The table we put together listed the net spin moment per atom outside the frozen 4f shells, volume per atom and formation energy of 7 crystals that contain germanium, all calculated with PBE in VASP 6.6.1.

```
crystal       structure  net moment per atom, without frozen 4f (μB)  volume per atom (Å³)  formation energy (eV/atom)
TmFe6Si2Ge4        Cmcm                                          0.7                 13.46                       -0.31
Pr2Cr3CoGe4       P-4m2                                          0.2                 18.27                       -0.41
Tm3CoGe3           Cmcm                                          0.1                 19.92                       -0.70
Tm2FeGe3           Pnma                                          0.0                 18.88                       -0.60
Tm3Ga8CoGe2        Pmmm                                          0.0                 18.86                       -0.39
Ho2Zr7Co2Ge4     P4/mbm                                          0.0                 20.14                       -0.59
TbV4Ge2        P4_2/mnm                                          0.0                 16.66                       -0.32
```

Of all the crystals, TmFe6Si2Ge4 had the highest formation energy, -0.31 eV/atom, and Tm3CoGe3 had the lowest formation energy, -0.70 eV/atom. On the whole, formation energy and volume per atom pulled in opposite directions here. Where the formation energy was higher, the volume per atom was mostly smaller. Tm3Ga8CoGe2 and Pr2Cr3CoGe4 were among the cases that broke the trend. With -0.39 eV/atom, Tm3Ga8CoGe2 had a formation energy that was higher than the -0.41 eV/atom of Pr2Cr3CoGe4, and still its volume per atom of 18.86 Å³ was larger than the 18.27 Å³ of Pr2Cr3CoGe4.